Table of density and mean nearest-neighbour distance for crystals that contain indium

Below are 7 crystals that contain indium with their density and mean nearest-neighbour distance. The values come from calculations with PBEsol, run in VASP. Unlike the other values, the mean atomic mass follows directly from the formula.

| crystal | density (g/cm³) | mean nearest-neighbour distance (Å) | mean atomic mass (u) |
|---|---|---|---|
| Sc6AlInN8 (Pmm2) | 4.92 | 2.190 | 32.7 |
| Ga2In2As3P (P3m1) | 5.24 | 2.480 | 78.1 |
| AlInAg2Se4 (I-42m) | 5.46 | 2.487 | 84.2 |
| AlIn6Sb2As5 (Cm) | 5.44 | 2.616 | 95.3 |
| AlIn3Se4 (I-42m) | 5.57 | 2.655 | 85.9 |
| AlGaIn2Sn8P4 (P-6m2) | 6.21 | 2.803 | 87.5 |
| InSb (P4/nmm) | 7.13 | 3.007 | 118.3 |

InSb has the largest mean nearest-neighbour distance in the table, 3.007 Å. Sc6AlInN8 has the smallest mean nearest-neighbour distance, 2.190 Å. Crystals with a higher density mostly have a larger mean nearest-neighbour distance too. One exception is AlInAg2Se4 against AlIn6Sb2As5. AlInAg2Se4 has the higher density (5.46 g/cm³ against 5.44 g/cm³), but its mean nearest-neighbour distance is smaller: 2.487 Å against 2.616 Å.